### Crystals of space group I2_12_12_1 that contain sulfur, band gap and formation energy

I calculated the band gap and formation energy of 8 crystals of space group I2_12_12_1 that contain sulfur with PBEsol in GPAW, and the table below lists the results. The mean atomic mass is fixed by the formula, so it is not part of the calculated results.

| crystal | mean atomic mass (u) | band gap (eV) | formation energy (eV/atom) |
|---|---|---|---|
| InCuTeS | 84.51 | 0.00 | -0.33 |
| InCuSeS | 72.35 | 0.00 | -0.46 |
| Zn2HgS3 | 71.25 | 0.32 | -0.47 |
| AlCuTeS | 62.55 | 0.71 | -0.51 |
| ZnCdSeS | 72.21 | 1.05 | -0.66 |
| AlAgSeS | 61.47 | 1.45 | -0.66 |
| MgCdSeS | 61.94 | 1.70 | -0.95 |
| SiSeS | 46.37 | 2.35 | -0.53 |

Where the mean atomic mass is higher, the band gap is usually smaller. The rule is not strict. Compare ZnCdSeS and Zn2HgS3. The mean atomic mass of ZnCdSeS is higher (72.21 u against 71.25 u), and still its band gap is larger (1.05 eV against 0.32 eV). The 3 crystals that contain copper have a mean band gap of 0.24 eV, the others one of 1.37 eV.

Band gaps from PBEsol are usually smaller than measured ones. Some of these crystals exist only on paper, and nothing in these calculations tells me whether they can be made.